# Values of effective hole mass and effective electron mass for single layers

Below are 20 single layers with their effective hole mass and effective electron mass. All values were calculated with PBE+D3(BJ) using VASP.

<table>
<tr><th>crystal</th><th>hole mass (mₑ)</th><th>electron mass (mₑ)</th></tr>
<tr><td>Sb4Te3Se3</td><td>0.45</td><td>0.11</td></tr>
<tr><td>Sb2Te3</td><td>0.22</td><td>0.11</td></tr>
<tr><td>Sb2Se3</td><td>0.59</td><td>0.14</td></tr>
<tr><td>Ti2BrN2Cl</td><td>0.20</td><td>0.22</td></tr>
<tr><td>SiPbCS</td><td>0.45</td><td>0.24</td></tr>
<tr><td>BiSbS2I2</td><td>0.97</td><td>0.27</td></tr>
<tr><td>NbBiC2</td><td>0.68</td><td>0.29</td></tr>
<tr><td>ScSbTe2S</td><td>0.48</td><td>0.30</td></tr>
<tr><td>CuI</td><td>0.52</td><td>0.35</td></tr>
<tr><td>Zr2Se3S</td><td>0.18</td><td>0.36</td></tr>
<tr><td>GeSn3Se8</td><td>0.34</td><td>0.36</td></tr>
<tr><td>Ta2Se5</td><td>0.40</td><td>0.36</td></tr>
<tr><td>SnS2</td><td>0.46</td><td>0.38</td></tr>
<tr><td>MgI2</td><td>0.58</td><td>0.40</td></tr>
<tr><td>HfS2</td><td>0.25</td><td>0.41</td></tr>
<tr><td>Ga2Te2ICl</td><td>0.38</td><td>0.43</td></tr>
<tr><td>ZrS2</td><td>0.26</td><td>0.47</td></tr>
<tr><td>W3MoTeS7</td><td>0.52</td><td>0.49</td></tr>
<tr><td>Cu2WS4</td><td>0.57</td><td>1.38</td></tr>
<tr><td>Si3As2O9</td><td>7.94</td><td>5.93</td></tr>
</table>

In this table, the effective hole mass and the effective electron mass don't seem to be related in any clear way.